Elastic constant C33 and elastic constant C12 in crystals of space group I4/m

This table covers 10 crystals of space group I4/m. Its columns hold the elastic constant C33 and elastic constant C12, which we obtain from PET-OMAD-S calculations in UPET.

| crystal | C33 (GPa) | C12 (GPa) |
|---|---|---|
| Cs5Br4Cl | 30 | 8 |
| Mg4Sc | 63 | 22 |
| Sr2MgWSe6 | 88 | 42 |
| CdPb4Te5 | 108 | 30 |
| ScAu4 | 185 | 117 |
| Re5As4 | 272 | 127 |
| TiW4 | 378 | 186 |
| Sc4AlN5 | 401 | 114 |
| ZrTi4N5 | 549 | 136 |
| Ta4WC5 | 666 | 204 |

The elastic constant C12 ranges from 8 GPa for Cs5Br4Cl to 204 GPa for Ta4WC5. On the whole, the crystals with the higher elastic constant C12 also have the higher elastic constant C33. The tendency fails for Re5As4 against Sc4AlN5: the elastic constant C12 of Re5As4 is higher (127 GPa versus 114 GPa), and still its elastic constant C33 is lower (272 GPa versus 401 GPa).